Point defects in crystals that contain zinc: maximum atomic spin moment, change in volume per atom and distance to the site's neighbours

I ran r2SCAN+rVV10 calculations in the unnamed code on 16 point defects in crystals that contain zinc, and the table below collects their maximum atomic spin moment, change in volume per atom and distance to the site's neighbours.

```
crystal     crystal structure                      defect  max. spin moment of an atom (μB)  change in volume (%)  mean distance to neighbours (Å)
ZnAlGaO4                 Imma  Sb-doped, cell of 28 atoms                              0.10                 5.191                            2.186
ZnCN2                   I-42d  Se-doped, cell of 32 atoms                              0.17                 5.107                            1.918
ZnS                  wurtzite  Bi-doped, cell of 36 atoms                              0.27                 3.043                            2.751
Zn2AlCuS4               I-42m  Pb-doped, cell of 40 atoms                              0.13                 2.667                            2.652
Zn2GaNO2               Cmc2_1  Cd-doped, cell of 36 atoms                              0.32                 2.038                            2.157
ZnGeN2                    R3m                    14.3% Ag                              0.17                 1.817                            2.172
ZnO               zinc blende  Ag-doped, cell of 32 atoms                              0.24                 1.685                            2.210
Zn3Al2Se6                  R3  Bi-doped, cell of 44 atoms                              0.22                 1.530                            2.645
TiZnO3                    R3c  In-doped, cell of 40 atoms                              0.13                 1.391                            2.166
ZnSe                 wurtzite  Pd-doped, cell of 36 atoms                              0.83                 0.334                            2.500
ZnAl2O4                spinel  Ni-doped, cell of 56 atoms                              0.95                 0.216                            1.959
Zn3Hg2Se5                 R3m  Fe-doped, cell of 30 atoms                              3.44                 0.069                            2.464
ZnTe                 wurtzite                    5.56% Fe                              3.41                 0.007                            2.624
Mg2ZnSe2S              Cmc2_1  Cu-doped, cell of 48 atoms                              0.43                -0.235                            2.360
Cu2ZnSnSe4              I-42m  Nb-doped, cell of 40 atoms                              0.73                -0.602                            2.485
ZnSnP2                  I-42d   W-doped, cell of 32 atoms                              1.04                -1.127                            2.362
```

The largest maximum atomic spin moment in the table belongs to Fe-doped Zn3Hg2Se5, at 3.44 μB, and the smallest to Sb-doped ZnAlGaO4, at 0.10 μB. I see a tendency for a larger maximum atomic spin moment to go with a smaller change in volume per atom. It is not without exceptions. Bi-doped ZnS and In-doped TiZnO3 do not fit the tendency. With 0.27 μB against 0.13 μB, Bi-doped ZnS has the larger maximum atomic spin moment, while its change in volume per atom of 3.043 % is larger than the 1.391 % of In-doped TiZnO3.